### Crystals that contain niobium: density and volume per atom

For 10 crystals that contain niobium, the table gives density and volume per atom. The values come from r2SCAN calculations that I run in VASP. The mean atomic mass is taken from the formula, not from the calculations.

```
crystal             mean atomic mass (u)  density (g/cm³)  volume per atom (Å³)
Ta3Nb3GaPt (R-3)                     136             13.1                17.238
TiTaNbRu9 (P4mm)                     103             11.8                14.395
Ta2Nb3N5 (Immm)                       71             11.0                10.749
TaNb2N3 (Pmn2_1)                      68             10.4                10.847
HfNb4N5 (C2/m)                        62              9.4                10.971
TiNbCu4 (Amm2)                        66              8.1                13.479
Ti2Nb2Cu5Ag (P4mm)                    71              8.0                14.611
Nb4P2O (P-6m2)                        64              6.8                15.726
LaY5Nb2O14 (C2/m)                     45              5.6                13.343
Sr2TiNbO6 (I4/m)                      41              5.4                12.556
```

Ta3Nb3GaPt has the highest density in the table, 13.1 g/cm³, and Sr2TiNbO6 the lowest, 5.4 g/cm³. I see a tendency for the density to be higher in crystals whose mean atomic mass is higher. Compare Ti2Nb2Cu5Ag with HfNb4N5. The mean atomic mass is 71 u for Ti2Nb2Cu5Ag and 62 u for HfNb4N5. The density is 8.0 g/cm³ and 9.4 g/cm³. So Ti2Nb2Cu5Ag has the higher mean atomic mass and yet the lower density. Density is mean atomic mass over volume per atom, so Ti2Nb2Cu5Ag ends up less dense than HfNb4N5 despite its heavier atoms. Its volume per atom is 14.611 Å³, against 10.971 Å³ for HfNb4N5. The mean density is 11.6 g/cm³ among the crystals that contain tantalum (there are 4) and 7.2 g/cm³ among the others.